### The maximum zone-centre phonon frequency without LO shift, density, lattice parameter a and effective hole mass of crystals of space group F-43m that contain oxygen

We calculate the maximum zone-centre phonon frequency without LO shift, density, lattice parameter a and effective hole mass of 6 crystals of space group F-43m that contain oxygen with r2SCAN in the unnamed plane-wave code, and the following table reports the results.

| crystal | max. phonon at Γ, no LO shift (cm⁻¹) | density (g/cm³) | a (Å) | hole mass (mₑ) |
|---|---|---|---|---|
| SiGe6O8 | 868 | 4.078 | 9.879 | 3.426 |
| BaCaHfTiO6 | 842 | 6.353 | 8.054 | 1.237 |
| SiPb6O8 | 828 | 7.706 | 10.645 | 2.168 |
| BaHfTiSnO6 | 816 | 7.234 | 8.098 | 0.853 |
| BaLiScTeO6 | 768 | 5.691 | 7.839 | 0.981 |
| BaLiLuTeO6 | 765 | 7.405 | 7.867 | 1.085 |

Crystals with a larger effective hole mass mostly have a higher maximum zone-centre phonon frequency without LO shift as well. BaLiLuTeO6 and BaHfTiSnO6 depart from the trend. With an effective hole mass of 1.085 mₑ, BaLiLuTeO6 exceeds BaHfTiSnO6 (0.853 mₑ), yet the maximum zone-centre phonon frequency without LO shift of BaLiLuTeO6, 765 cm⁻¹, is lower than that of BaHfTiSnO6, 816 cm⁻¹. Among these crystals, SiGe6O8 has the highest maximum zone-centre phonon frequency without LO shift, 868 cm⁻¹, and BaLiLuTeO6 the lowest, 765 cm⁻¹. Whether every crystal considered here can be made lies beyond what such calculations show. A few exist only on paper.